## Calculated surface energy, electron affinity, mean nearest-neighbour distance and ionisation energy of films with (010) faces

This section records the surface energy, electron affinity, mean nearest-neighbour distance and ionisation energy calculated for 10 films with (010) faces. All values came from PBEsol calculations carried out in Quantum ESPRESSO.

```json
[
  {"crystal": "CsInTe3(010)", "crystal structure": "P2_1/c", "film": "13.3 Å", "surface energy (J/m²)": 0.10, "electron affinity (eV)": 3.091, "mean nearest-neighbour distance (Å)": 2.993, "ionisation energy (eV)": 4.3},
  {"crystal": "YTlBr4(010)", "crystal structure": "Cmmm", "film": "5.2 Å", "surface energy (J/m²)": 0.04, "electron affinity (eV)": 3.210, "mean nearest-neighbour distance (Å)": 2.844, "ionisation energy (eV)": 6.5},
  {"crystal": "Al3In2As4P(010)", "crystal structure": "Imm2", "film": "6.2 Å", "surface energy (J/m²)": 0.78, "electron affinity (eV)": 5.034, "mean nearest-neighbour distance (Å)": 2.479, "ionisation energy (eV)": 5.1},
  {"crystal": "ZnCl2(010)", "crystal structure": "Pna2_1", "film": "11.7 Å", "surface energy (J/m²)": 0.27, "electron affinity (eV)": 3.949, "mean nearest-neighbour distance (Å)": 2.221, "ionisation energy (eV)": 7.5},
  {"crystal": "ScInN2(010)", "crystal structure": "Pmmn", "film": "4.6 Å", "surface energy (J/m²)": 1.03, "electron affinity (eV)": 2.869, "mean nearest-neighbour distance (Å)": 2.202, "ionisation energy (eV)": 4.2},
  {"crystal": "Cd2SnO4(010)", "crystal structure": "Pbam", "film": "5.0 Å", "surface energy (J/m²)": 0.94, "electron affinity (eV)": 4.790, "mean nearest-neighbour distance (Å)": 2.090, "ionisation energy (eV)": 5.7},
  {"crystal": "ZrO2(010)", "crystal structure": "P2_1/c", "film": "10.4 Å", "surface energy (J/m²)": 2.47, "electron affinity (eV)": 1.511, "mean nearest-neighbour distance (Å)": 2.033, "ionisation energy (eV)": 3.6},
  {"crystal": "HfSnO4(010)", "crystal structure": "P2_1/c", "film": "7.2 Å", "surface energy (J/m²)": 1.38, "electron affinity (eV)": 5.429, "mean nearest-neighbour distance (Å)": 2.003, "ionisation energy (eV)": 7.7},
  {"crystal": "HfO2(010)", "crystal structure": "P2_12_12", "film": "5.1 Å", "surface energy (J/m²)": 2.47, "electron affinity (eV)": 1.889, "mean nearest-neighbour distance (Å)": 1.959, "ionisation energy (eV)": 4.9},
  {"crystal": "AlBN2(010)", "crystal structure": "Pmn2_1", "film": "15.1 Å", "surface energy (J/m²)": 5.66, "electron affinity (eV)": 4.603, "mean nearest-neighbour distance (Å)": 1.637, "ionisation energy (eV)": 4.7}
]
```

- On the whole, where the ionisation energy was higher, the electron affinity was larger too.
- This tendency did not hold for ZnCl2(010) and Al3In2As4P(010). Although ZnCl2(010) had the higher ionisation energy (7.5 eV against 5.1 eV), its electron affinity of 3.949 eV was smaller than the 5.034 eV of Al3In2As4P(010).
- For the 3 crystals in the table that contain indium, the ionisation energy averaged 4.5 eV. The remaining crystals averaged 5.8 eV.